# Calculated mean nearest-neighbour distance and surface energy of films with (001) faces

Calculated values of the mean nearest-neighbour distance and surface energy are reported here for 13 films with (001) faces. All calculations were carried out in the unnamed plane-wave code at the PBEsol level.

| crystal | crystal structure | film | mean nearest-neighbour distance (Å) | surface energy (J/m²) |
|---|---|---|---|---|
| ThS2(001) | Pnma | 12.8 Å | 2.761 | 0.72 |
| AuSn2(001) | Pbca | 17.7 Å | 2.719 | 0.65 |
| WMo2(001) | Fmmm | 19.9 Å | 2.681 | 3.17 |
| Sr3SiO(001) | Pnma | 14.1 Å | 2.619 | 0.63 |
| YGe3(001) | Cmcm | 3.9 Å | 2.575 | 0.99 |
| ZrHfSi2(001) | P2_1/c | 12.2 Å | 2.544 | 2.39 |
| ReTeS(001) | F-43m | 5.0 Å | 2.441 | 0.67 |
| ZrN(001) | rock salt | 20.5 Å | 2.243 | 1.61 |
| AuO(001) | C2/c | 10.2 Å | 1.972 | 1.06 |
| Co3B(001) | Pnma | 4.3 Å | 1.939 | 3.03 |
| Ca2PN3(001) | Cmce | 16.8 Å | 1.882 | 1.21 |
| Li2O(001) | Pnma | 5.8 Å | 1.856 | 0.60 |
| PaC2(001) | I4/mmm | 6.1 Å | 1.657 | 1.82 |

The mean nearest-neighbour distance ranges from 1.657 Å for PaC2(001) to 2.761 Å for ThS2(001). In this set, the mean nearest-neighbour distance and the surface energy appear to be unrelated. For YGe3(001) and ZrHfSi2(001), the mean nearest-neighbour distances of 2.575 Å and 2.544 Å are close, whereas the surface energies, 0.99 J/m² and 2.39 J/m², are not.